I ran SevenNet-0 calculations in SevenNet 0.13.0 for 11 crystals of three elements, and the table collects the resulting mean nearest-neighbour distance and density. The average atomic mass is just a consequence of the composition, so it is not an output of the calculations.

| crystal | structure | mean atomic mass (u) | mean nearest-neighbour distance (Å) | density (g/cm³) |
|---|---|---|---|---|
| GaAlAs2 | P-4m2 | 61.6 | 2.4824 | 4.329 |
| LuY3O6 | R3 | 53.8 | 2.2266 | 6.109 |
| SbHF2 | P4/mmm | 40.2 | 2.1694 | 3.194 |
| ZrSiO4 | Cmmm | 30.6 | 1.8522 | 4.822 |
| K2ReCl6 | Fm-3m | 53.0 | 2.6397 | 3.080 |
| Rb2ClF | P4/mbm | 56.3 | 2.9173 | 3.232 |
| NdAuPb | P6_3/mmc | 182.8 | 3.0788 | 11.744 |
| Ir2SiGe | Pmm2 | 121.3 | 2.4437 | 13.745 |
| Al5InAs6 | Cm | 58.3 | 2.4899 | 3.950 |
| Ti5NbN6 | P-3m1 | 34.7 | 2.1332 | 5.842 |
| MgGaAu | P-62m | 97.0 | 2.7312 | 8.918 |

If you compare mean atomic masses and mean nearest-neighbour distances, the crystals with the higher mean atomic masses mostly also have the larger mean nearest-neighbour distances. Ir2SiGe goes against this. Its mean atomic mass is higher than that of Rb2ClF (121.3 u against 56.3 u), yet its mean nearest-neighbour distance is smaller (2.4437 Å against 2.9173 Å). NdAuPb has the largest mean nearest-neighbour distance, at 3.0788 Å, while ZrSiO4 has the smallest, at 1.8522 Å.